# Calculated maximum zone-centre phonon frequency without LO shift, minimum optical phonon frequency and Fermi velocity across crystals of the Cu3Au type that contain platinum

Using LDA in the unnamed plane-wave code, we calculated the maximum zone-centre phonon frequency without LO shift, minimum optical phonon frequency and Fermi velocity of 6 crystals of the Cu3Au type that contain platinum, and the results are listed below.

| crystal | max. phonon at Γ, no LO shift (cm⁻¹) | min. optical phonon at Γ (cm⁻¹) | mean Fermi velocity (×10⁵ m/s) |
|---|---|---|---|
| FePt3 | 201 | 114.0 | 2.9 |
| NbPt3 | 174 | 109.2 | 2.6 |
| TiPt3 | 182 | 108.3 | 2.6 |
| AlPt3 | 225 | 104.4 | 3.9 |
| ThPt3 | 151 | 98.5 | 2.0 |
| GaPt3 | 203 | 95.4 | 3.7 |

- On the whole, maximum zone-centre phonon frequency without LO shift and Fermi velocity go together here: where the maximum zone-centre phonon frequency without LO shift is higher, the Fermi velocity is usually higher too.
- For Fermi velocity, the extremes are AlPt3 (3.9 ×10⁵ m/s), with the highest value, and ThPt3 (2.0 ×10⁵ m/s), with the lowest value.
- The maximum zone-centre phonon frequency without LO shift of FePt3 is 201 cm⁻¹, almost the same as the 203 cm⁻¹ of GaPt3. Their Fermi velocity values are clearly apart, though, at 2.9 ×10⁵ m/s and 3.7 ×10⁵ m/s.